**Density of states near the Fermi level and surface energy computed for a set of films that contain germanium**

Each of the 17 films that contain germanium in the table was calculated with PBE in CP2K, and the table gives the resulting density of states near the Fermi level and surface energy.

```
crystal	crystal structure	film	DOS within 0.2 eV of the Fermi level (states/eV per atom)	surface energy (J/m²)
W3Si5Ge(010)	Fmm2	13.8 Å	0.47	2.371
W3Si4Ge2(010)	Fmm2	13.9 Å	0.54	1.879
WSiGe(001)	Cmcm	7.0 Å	0.59	1.875
Ta2NbGe6(001)	C222	20.4 Å	0.56	1.729
WMoSi2Ge2(010)	Cmmm	16.2 Å	0.34	1.637
ZrTiSi3Ge(100)	C2	6.6 Å	0.59	1.597
TiTaGe2(010)	Amm2	6.1 Å	0.92	1.583
PdIrGe(100)	P4/nmm	5.8 Å	0.85	1.452
VSiGe(110)	F222	6.1 Å	0.59	1.449
ZrTiSi2Ge2(100)	C2	8.8 Å	0.51	1.423
Pd2SiGe(010)	Pmc2_1	18.8 Å	0.40	1.422
NiPtSiGe(010)	P2_1/m	7.2 Å	0.56	1.422
PtGe(100)	Pnma	5.8 Å	0.59	1.283
NiPdSiGe(010)	Pmn2_1	5.7 Å	0.55	1.230
NbGe2(001)	I4/mmm	8.5 Å	0.41	1.095
CoPtGe2(100)	Pmn2_1	3.6 Å	0.97	1.087
Si3Ge2C(11-20)	P3m1	7.3 Å	0.21	0.593
```

In surface energy, the table spans from Si3Ge2C(11-20), at 0.593 J/m², up to W3Si5Ge(010), at 2.371 J/m². Sorting the crystals by density of states near the Fermi level does not bring any clear order into their surface energies. Of the crystals in the table, 4 contain tungsten. Their mean surface energy is 1.941 J/m², against 1.336 J/m² for the others.